## A table of electron affinity and minimum direct gap for films that contain nitrogen

For this part of the report we calculated the electron affinity and minimum direct gap of 14 films that contain nitrogen using PBE in the unnamed plane-wave code, and the results are collected in the table.

<table>
<tr><th>crystal</th><th>crystal structure</th><th>film</th><th>electron affinity (eV)</th><th>minimum direct gap (eV)</th></tr>
<tr><td>AlBN2(11-20)</td><td>P3m1</td><td>5.7 Å</td><td>2.86</td><td>2.5</td></tr>
<tr><td>AlN(11-20)</td><td>P6_3/mmc</td><td>6.6 Å</td><td>2.91</td><td>2.0</td></tr>
<tr><td>AlBPN(11-20)</td><td>P3m1</td><td>11.1 Å</td><td>3.47</td><td>1.5</td></tr>
<tr><td>Al6GaIn2N9(11-20)</td><td>–</td><td>10 Å, Ga at the surface</td><td>4.12</td><td>1.4</td></tr>
<tr><td>ScAlIn2N4(11-20)</td><td>–</td><td>7 Å, Al at the surface</td><td>4.16</td><td>1.4</td></tr>
<tr><td>YScIn2N4(11-20)</td><td>–</td><td>7 Å, Y at the surface</td><td>2.98</td><td>1.2</td></tr>
<tr><td>Sc4InN5(110)</td><td>I4/mmm</td><td>9.1 Å</td><td>2.94</td><td>0.9</td></tr>
<tr><td>Al2InN3(11-20)</td><td>P3m1</td><td>4.9 Å</td><td>4.22</td><td>0.8</td></tr>
<tr><td>MgGeN2(11-20)</td><td>P3m1</td><td>8.1 Å</td><td>4.17</td><td>0.8</td></tr>
<tr><td>SiGeSnN4(010)</td><td>P2_1/m</td><td>6.3 Å</td><td>5.27</td><td>0.6</td></tr>
<tr><td>In5As4N(11-20)</td><td>R3m</td><td>6.3 Å</td><td>4.39</td><td>0.6</td></tr>
<tr><td>InN(11-20)</td><td>wurtzite</td><td>7.2 Å</td><td>4.82</td><td>0.6</td></tr>
<tr><td>GaIn3N4(010)</td><td>Cm</td><td>8.7 Å</td><td>4.86</td><td>0.5</td></tr>
<tr><td>Sc2InN3(10-10)</td><td>P-3m1</td><td>11.1 Å</td><td>3.42</td><td>0.4</td></tr>
</table>

In general, the minimum direct gap goes down as the electron affinity goes up, although not in every case. One case that goes against this is Al2InN3(11-20) compared with Sc2InN3(10-10). With an electron affinity of 4.22 eV against 3.42 eV, Al2InN3(11-20) has the larger electron affinity, but its minimum direct gap of 0.8 eV is larger than the 0.4 eV of Sc2InN3(10-10). The electron affinity is almost the same for AlN(11-20) (2.91 eV) and Sc4InN5(110) (2.94 eV), while the minimum direct gap differs clearly: 2.0 eV against 0.9 eV.